# Ionisation energy, band gap and electron affinity across a set of films with (110) faces

Below are the ionisation energy, band gap and electron affinity of 8 films with (110) faces. All values come from calculations with PBE+D3(BJ) in Quantum ESPRESSO. Relaxation of the crystal structures had been done beforehand with PBE.

```
crystal          crystal structure                    film  ionisation energy (eV)  band gap (eV)  electron affinity (eV)
NaCl(110)                rock salt                   8.1 Å                   6.357          4.310                    2.05
CsI(110)                 CsCl type                  16.5 Å                   4.947          3.348                    1.60
RbNaHI(110)                   P4mm                   9.2 Å                   4.575          3.098                    1.48
Na2Li4Te3(110)                   –  8 Å, Li at the surface                   4.989          2.050                    2.94
MgO(110)                 rock salt                   9.0 Å                   4.682          2.042                    2.64
Na2Te(110)                       –  8 Å, Na at the surface                   4.559          1.846                    2.71
CdO(110)               zinc blende                  10.9 Å                   5.668          0.466                    5.20
Ge6Sb2N4O3(110)                  –  9 Å, Sb at the surface                   4.806          0.426                    4.38
```

Taken over the whole table, a smaller band gap is mostly found together with a larger electron affinity. The tendency does not hold for NaCl(110) and RbNaHI(110). Of the two, NaCl(110) has the larger electron affinity (2.05 eV against 1.48 eV), while its band gap is larger: 4.310 eV against 3.098 eV.